### Surface energy and mean nearest-neighbour distance of films with (110) faces

Here we look at 7 films with (110) faces. For each one, the table gives the surface energy and mean nearest-neighbour distance, calculated with SevenNet-l3i5 using SevenNet.

| crystal | crystal structure | film | surface energy (J/m²) | mean nearest-neighbour distance (Å) |
|---|---|---|---|---|
| LaTe(110) | rock salt | 6.8 Å | 0.57 | 3.18 |
| Ir(110) | fcc | 8.1 Å | 2.75 | 2.68 |
| TiTaSi4(110) | F222 | 4.1 Å | 1.58 | 2.64 |
| PbSnS2(110) | P4/mmm | 5.9 Å | 0.05 | 2.63 |
| HgSe(110) | zinc blende | 4.4 Å | 0.08 | 2.61 |
| WMoSi4(110) | P4/mmm | 9.0 Å | 1.62 | 2.53 |
| AlNi(110) | CsCl type | 12.0 Å | 1.50 | 2.48 |

The crystal with the largest mean nearest-neighbour distance is LaTe(110) (3.18 Å), and the one with the smallest mean nearest-neighbour distance is AlNi(110) (2.48 Å). In this table, the mean nearest-neighbour distance and the surface energy do not seem to be related in any clear way. TiTaSi4(110) and PbSnS2(110) have nearly the same mean nearest-neighbour distance, 2.64 Å and 2.63 Å, but their surface energy differs clearly: 1.58 J/m² against 0.05 J/m².